Calculated ionisation energy and minimum direct gap for 10 films that contain oxygen. Method: HSE06+D3(BJ). Code: VASP. Before these runs, all structures were relaxed with PBEsol.

```
crystal       crystal structure                     film  ionisation energy (eV)  minimum direct gap (eV)
MgSnO2(010)              P2_1/m                    5.3 Å                     5.0                      2.3
Bi2SeO2(101)             I4/mmm                   11.1 Å                     5.1                      2.2
Bi2SO2(101)              I4/mmm                   10.9 Å                     5.2                      2.4
LaCO(010)                  C2/m                    7.9 Å                     5.4                      4.4
Ag2O(111)                     –   11 Å, O at the surface                     5.7                      1.5
Ag8SeO3(111)                  –  11 Å, Se at the surface                     5.9                      1.8
Ag8SO3(111)                   –   11 Å, S at the surface                     5.9                      1.8
MgO(11-20)             wurtzite                    9.9 Å                     6.8                      4.6
In2O3(0001)              P3_121                    9.8 Å                     8.0                      1.8
SiO2(0001)               P3_121                    5.5 Å                     9.5                      5.4
```

For ionisation energy, SiO2(0001) is at the top with 9.5 eV and MgSnO2(010) at the bottom with 5.0 eV. Sorting by minimum direct gap says little about ionisation energy here.